r2SCAN calculations performed in VASP 6.6.1 provide the Fermi velocities of the 17 crystals that contain silver collected here. The crystal structures used here had previously been relaxed with PBEsol. The mean atomic mass is not a result of the calculations but follows directly from the chemical formula.

| crystal | mean atomic mass (u) | mean Fermi velocity (×10⁵ m/s) |
|---|---|---|
| GaCuAgPt (Pmmm) | 109.05 | 7.333 |
| LiLaAg2 (P4/mmm) | 90.40 | 5.587 |
| MgCdAgSn (F-43m) | 90.82 | 11.090 |
| Li2InAg (F-43m) | 59.14 | 10.901 |
| CoAg3 (Pmmm) | 95.64 | 5.190 |
| Hf2Ag (I4/mmm) | 154.95 | 5.061 |
| Ag2Sb (R-3m) | 112.50 | 11.856 |
| NiCuAgPt (Pmmm) | 106.30 | 4.854 |
| ZnGaAgPt (F-43m) | 109.51 | 11.119 |
| AgHgBr2 (R3m) | 117.07 | 2.362 |
| Mg2CoAg (P4/mmm) | 53.85 | 5.082 |
| AlCuAgPt (Pmmm) | 98.37 | 7.565 |
| AgAu2Bi (P-6m2) | 177.70 | 8.901 |
| BaGaAg2 (R-3m) | 105.70 | 5.990 |
| Ag3Au (Cu3Au type) | 130.15 | 11.387 |
| InCuAgPt (Pmmm) | 120.33 | 8.154 |
| AgF (rock salt) | 63.43 | 1.585 |

- The Fermi velocity shows no systematic dependence on the mean atomic mass for these crystals.
- Among these crystals, Ag2Sb has the highest Fermi velocity (11.856 ×10⁵ m/s) and AgF the lowest Fermi velocity (1.585 ×10⁵ m/s).
- For LiLaAg2 and MgCdAgSn, the mean atomic mass is almost the same (90.40 u versus 90.82 u), whereas the Fermi velocity differs clearly (5.587 ×10⁵ m/s versus 11.090 ×10⁵ m/s).